## Point defects in crystals that contain hafnium and their maximum atomic spin moment and maximum gap near the Fermi level

The following table holds calculated maximum atomic spin moment and maximum gap near the Fermi level for 9 point defects in crystals that contain hafnium. GPAW was used with LDA for all of them. The atomic positions and cells had already been relaxed with PBE.

| crystal | crystal structure | defect | max. spin moment of an atom (μB) | max. gap near the Fermi level (eV) |
|---|---|---|---|---|
| HfTiSi2O8 | Cmmm | F interstitial, cell of 25 atoms | 0.23 | 1.36 |
| ZrHfSi2O8 | I-4m2 | 25% B | 0.13 | 4.01 |
| HfSnO4 | Cmmm | Sn vacancy, +1.6% biaxial strain in the (100) plane, cell of 23 atoms | 0.45 | 2.40 |
| HfO2 | P2_1/c | Hf vacancy, cell of 23 atoms | 0.50 | 3.69 |
| ZrHf2TiO8 | Pm | Cl-doped, cell of 24 atoms | 0.11 | 3.04 |
| HfSn3O8 | Pmmm | Sn vacancy (site 3 of 3), cell of 23 atoms | 0.37 | 1.51 |
| ZrHfO4 | P-4m2 | La-doped, cell of 24 atoms | 0.06 | 3.96 |
| ZrHf3O8 | I-42m | Li interstitial, cell of 25 atoms | 0.48 | 4.04 |
| HfSiC2 | R3m | Y-doped, +2.25% biaxial strain in the (0001) plane, cell of 28 atoms | 0.19 | 1.01 |

The largest maximum atomic spin moment in the table belongs to the Hf vacancy in HfO2, at 0.50 μB. The smallest belongs to La-doped ZrHfO4, at 0.06 μB. Compare the maximum atomic spin moment with the maximum gap near the Fermi level. No clear pattern appears. Take the 4 crystals that contain zirconium. Their maximum atomic spin moments average 0.20 μB. The remaining crystals average 0.35 μB.